Calculated values of band gap and ionisation energy for films with (100) faces

For 8 films with (100) faces, I calculated the band gap and ionisation energy with WC as implemented in GPAW. The results are collected in the following table. Prior to these calculations, the crystal structures were relaxed with r2SCAN.

| crystal | crystal structure | film | band gap (eV) | ionisation energy (eV) |
|---|---|---|---|---|
| TiO2(100) | rutile | 11.5 Å | 2.07 | 7.600 |
| TiWO5(100) | Pmn2_1 | 5.7 Å | 1.51 | 6.975 |
| GaTlSe2(100) | I4/mcm | 8.0 Å | 0.80 | 5.672 |
| AlInAsP(100) | Pmn2_1 | 8.2 Å | 1.37 | 5.405 |
| PbSbS2Br(100) | C2/m | 13.7 Å | 0.97 | 5.140 |
| Ga2In3As5(100) | Imm2 | 6.3 Å | 0.50 | 4.969 |
| BaH2(100) | Pnma | 6.6 Å | 2.55 | 4.673 |
| RbO(100) | Immm | 4.2 Å | 1.02 | 1.909 |

Within this set, the band gap and the ionisation energy vary without any evident connection. Of the crystals in the table, BaH2(100) has the largest band gap (2.55 eV) and Ga2In3As5(100) the smallest (0.50 eV).